This section reports the formation energy and mean nearest-neighbour distance of 17 crystals of space group P6_3/mmc that contain carbon. The values were computed at the MACE-MPA-0 level using MACE. Mean atomic masses are taken from the formula of each crystal.

| crystal | formation energy (eV/atom) | mean nearest-neighbour distance (Å) | mean atomic mass (u) |
|---|---|---|---|
| Ti2CS | −1.274 | 2.25 | 34.95 |
| Ti3AlC2 | −0.818 | 2.23 | 32.43 |
| Nb2PC | −0.805 | 2.32 | 57.20 |
| Zr3AlC2 | −0.763 | 2.42 | 54.11 |
| HfTi2C2 | −0.751 | 2.15 | 59.65 |
| Zr2InC | −0.744 | 2.52 | 77.32 |
| Ti2TaC2 | −0.668 | 2.12 | 60.14 |
| Nb2AsC | −0.646 | 2.35 | 68.19 |
| Ti2VC2 | −0.566 | 2.08 | 34.14 |
| Hf2Al3C4 | −0.560 | 2.10 | 54.00 |
| V4AlC3 | −0.541 | 2.11 | 33.35 |
| V2GeC | −0.516 | 2.18 | 46.63 |
| Nb2SbC | −0.463 | 2.41 | 79.90 |
| Nb2InC | −0.463 | 2.42 | 78.16 |
| V4InC3 | −0.454 | 2.15 | 44.33 |
| LiBC | −0.423 | 1.85 | 9.92 |
| Nb2RuC | −0.343 | 2.34 | 74.72 |

The mean nearest-neighbour distance ranges from 1.85 Å for LiBC to 2.52 Å for Zr2InC. In general, the mean nearest-neighbour distance rises with the mean atomic mass, though not in every case. The tendency does not hold for Hf2Al3C4 and Ti3AlC2: Hf2Al3C4 has the higher mean atomic mass, 54.00 u against 32.43 u, but a smaller mean nearest-neighbour distance, 2.10 Å against 2.23 Å. Down the group, the mean nearest-neighbour distance rises at each step: Nb2PC 2.32 Å, Nb2AsC 2.35 Å, Nb2SbC 2.41 Å.